Calculations with PET-OMat-S+D3(BJ), performed in UPET, provide the outward shift of the neighbours, maximum shift of a host atom and defect formation energy of the 9 tellurium vacancies in crystals that contain selenium shown below.

```
crystal      crystal structure                                                defect  mean outward shift of neighbours (Å)  max. shift of a host atom (Å)  defect formation energy (eV)
W2TeSe3                   P3m1                          Te vacancy, cell of 23 atoms                                -0.071                          0.085                          2.53
Sb4Te5Se                  C2/m            Te vacancy (site 3 of 3), cell of 29 atoms                                -0.196                          0.344                          1.71
Zn2TeSe                  P-4m2                          Te vacancy, cell of 31 atoms                                -0.201                          0.845                          2.88
Cd8Te6SeS                 Pmm2            Te vacancy (site 1 of 3), cell of 31 atoms                                -0.300                          0.906                          2.38
In4Te2SeS                 P3m1            Te vacancy (site 1 of 2), cell of 31 atoms                                -0.368                          0.385                          1.76
Ga4Te2SeS                 P3m1            Te vacancy (site 1 of 2), cell of 31 atoms                                -0.381                          0.410                          2.02
Cd3TeSeS                  P3m1                          Te vacancy, cell of 23 atoms                                -0.383                          0.666                          2.00
Cd3HgTe2Se2               P3m1  Te vacancy (next to 1 Cd and 3 Hg), cell of 31 atoms                                -0.433                          0.793                          1.64
Ga8Te3Se3S2               P3m1            Te vacancy (site 1 of 3), cell of 47 atoms                                -0.529                          0.549                          1.44
```

The highest defect formation energy belongs to the Te vacancy in Zn2TeSe (2.88 eV), the lowest to the Te vacancy in Ga8Te3Se3S2 (1.44 eV). As a rule, though with some exceptions, the outward shift of the neighbours is larger for crystals whose defect formation energy is higher. Compared with the Te vacancy in Sb4Te5Se, the Te vacancy in Ga4Te2SeS has a higher defect formation energy (2.02 eV versus 1.71 eV) but a smaller outward shift of the neighbours (-0.381 Å versus -0.196 Å), contrary to the general pattern. Only neutral defects are treated, and the energies assume exchange of atoms with the pure elements.